## Table of volume per atom, elastic constant C44 and density for crystals of space group P-6m2

The following table gives volume per atom, elastic constant C44 and density for 11 crystals of space group P-6m2. The values were obtained with PET-OMat-S, as implemented in UPET.

```
crystal      volume per atom (Å³)  C44 (GPa)  density (g/cm³)
In2NiCu2Pd                 15.663        6.9            9.221
RbTl6Au4                   27.943        8.0           11.343
TiNiPd2Ge2                 14.780        9.2            8.700
ZrHfFe4                    14.225       55.3            9.593
CoCuPt2                    13.781       62.8           15.443
Li2TaZnO4                  11.383       65.1            5.912
FeCo2Ni                    10.780       69.5            8.950
NbCo6Si2Ge4                12.654       95.7            8.007
TaW2N3                     10.583      107.2           15.446
Ti4TaN5                    10.089      128.1            7.282
V5W2N7                      9.163      189.2            9.326
```

Among these crystals, the elastic constant C44 is highest for V5W2N7, at 189.2 GPa, and lowest for In2NiCu2Pd, at 6.9 GPa. In general, the elastic constant C44 is lower where the volume per atom is larger. RbTl6Au4 and In2NiCu2Pd run against this tendency. The volume per atom is 27.943 Å³ for RbTl6Au4 and 15.663 Å³ for In2NiCu2Pd, but the elastic constant C44 of RbTl6Au4, 8.0 GPa, is higher than that of In2NiCu2Pd, 6.9 GPa. Of the crystals in the table, 3 contain nitrogen. Their mean elastic constant C44 is 141.5 GPa, while the others average 46.6 GPa.